The following table gives calculated values for the mean nearest-neighbour distance and surface energy of 15 films with (001) faces that contain oxygen. All values come from SevenNet-l3i5 calculations performed in SevenNet.

| crystal | crystal structure | film | mean nearest-neighbour distance (Å) | surface energy (J/m²) |
|---|---|---|---|---|
| Sr2TiO4(001) | I4/mmm | 6.3 Å | 2.1757 | 0.676 |
| NiWO4(001) | P2/c | 5.0 Å | 1.8321 | 1.091 |
| ScAl2InO6(001) | P2_1/c | 5.1 Å | 1.8700 | 0.928 |
| SrMoO4(001) | I4_1/a | 12.2 Å | 1.9318 | 0.384 |
| ZrTiO4(001) | I4_1/a | 10.4 Å | 1.9016 | 0.742 |
| LuNbO4(001) | P2/c | 7.8 Å | 1.9527 | 0.795 |
| CdO(001) | rock salt | 7.0 Å | 2.3538 | 0.518 |
| AlGaO3(001) | C2/m | 16.7 Å | 1.8089 | 1.134 |
| Mg4VO5(001) | I4/m | 8.5 Å | 2.1069 | 0.820 |
| LiInSi2O6(001) | C2/c | 5.1 Å | 1.6990 | 1.167 |
| SiO2(001) | P4_12_12 | 7.1 Å | 1.5898 | 1.904 |
| MgTi2O5(001) | Cmcm | 5.1 Å | 1.8255 | 1.110 |
| HfTiO4(001) | P2/c | 10.1 Å | 1.9551 | 1.035 |
| GaInO3(001) | C2/m | 17.7 Å | 1.9162 | 1.244 |
| LiTiO2(001) | I4_1/amd | 6.3 Å | 2.0148 | 0.896 |

A higher surface energy is usually accompanied by a smaller mean nearest-neighbour distance in this table. Not every pair follows the trend. Mg4VO5(001), whose surface energy is higher than that of SrMoO4(001) (0.820 J/m² versus 0.384 J/m²), has a mean nearest-neighbour distance of 2.1069 Å, which is larger than the 1.9318 Å found for SrMoO4(001). The surface energy ranges from 0.384 J/m² for SrMoO4(001) to 1.904 J/m² for SiO2(001).